**Notes on crystals of space group Cm: band gap and effective electron mass**

This table gives the band gap and effective electron mass of 15 crystals of space group Cm. The values are results of calculations with GLLB-SC in GPAW. The structures used here come from an earlier relaxation with r2SCAN. The mean atomic mass in the table was not computed. It is fixed by the chemical formula.

<table>
<tr><th>crystal</th><th>band gap (eV)</th><th>electron mass (mₑ)</th><th>mean atomic mass (u)</th></tr>
<tr><td>Zn2BeHg3Te6</td><td>0.540</td><td>0.04</td><td>126</td></tr>
<tr><td>ZnCdHgTe3</td><td>0.685</td><td>0.05</td><td>127</td></tr>
<tr><td>CdHgS2</td><td>1.101</td><td>0.10</td><td>94</td></tr>
<tr><td>Zn6Se5S</td><td>2.448</td><td>0.13</td><td>68</td></tr>
<tr><td>Al5GaSb6</td><td>1.488</td><td>0.14</td><td>78</td></tr>
<tr><td>Cd5SeS4</td><td>2.001</td><td>0.15</td><td>77</td></tr>
<tr><td>ZnCd5S6</td><td>2.405</td><td>0.17</td><td>68</td></tr>
<tr><td>Sn4Pb2Se5S</td><td>0.353</td><td>0.20</td><td>110</td></tr>
<tr><td>Ge2TeS</td><td>0.671</td><td>0.24</td><td>76</td></tr>
<tr><td>Mg6Se5S</td><td>5.136</td><td>0.25</td><td>48</td></tr>
<tr><td>ScAl3N4</td><td>5.772</td><td>0.34</td><td>23</td></tr>
<tr><td>Y2SiGeO7</td><td>8.029</td><td>0.53</td><td>36</td></tr>
<tr><td>Zr2HfGeO8</td><td>6.208</td><td>0.98</td><td>47</td></tr>
<tr><td>ZrTi2GeO8</td><td>4.729</td><td>1.54</td><td>32</td></tr>
<tr><td>ZrHf2TiO8</td><td>5.245</td><td>1.62</td><td>52</td></tr>
</table>

Crystals with a larger effective electron mass tend to have a lower mean atomic mass. The rule is not strict. Not every pair follows this. Sn4Pb2Se5S has an effective electron mass of 0.20 mₑ, and Zn6Se5S one of 0.13 mₑ. The mean atomic mass of Sn4Pb2Se5S is higher, however, at 110 u compared with 68 u. We may divide the table into two groups. The 3 crystals that contain zirconium have a mean effective electron mass of 1.38 mₑ. The others have one of 0.20 mₑ.